# Results for point defects in crystals that contain nickel: substitution energy and gap between filled and empty levels

The following table holds 8 point defects in crystals that contain nickel together with their substitution energy and gap between filled and empty levels, all calculated by me with r2SCAN+rVV10 in the unnamed plane-wave code.

| crystal | crystal structure | defect | substitution energy (eV) | gap between filled and empty levels (eV) |
|---|---|---|---|---|
| MnNiF6 | R-3 | Mg-doped, cell of 32 atoms | 1.2 | 0.00 |
| MgTiNi2Sb2 | I-42d | Cu-doped, cell of 24 atoms | 1.4 | 0.00 |
| TiNiO3 | R-3 | Ga-doped, cell of 40 atoms | -0.7 | 0.00 |
| NiMoO4 | P2/c | Cr-doped, cell of 24 atoms | -2.2 | 0.00 |
| GeNi2O4 | spinel | P-doped, cell of 56 atoms | 5.5 | 0.00 |
| MnNiHO3 | Cmc2_1 | Ag-doped, cell of 24 atoms | 5.2 | 0.23 |
| BaNiO2 | Cmcm | Cu-doped, cell of 32 atoms | 0.8 | 0.37 |
| NiO2 | CdI2 type | Co-doped, cell of 54 atoms | -0.4 | 0.78 |

Sorting the crystals by substitution energy does not bring their gap between filled and empty levels into any recognisable order.

The defects are neutral, and their energies are for atoms exchanged with the pure elements.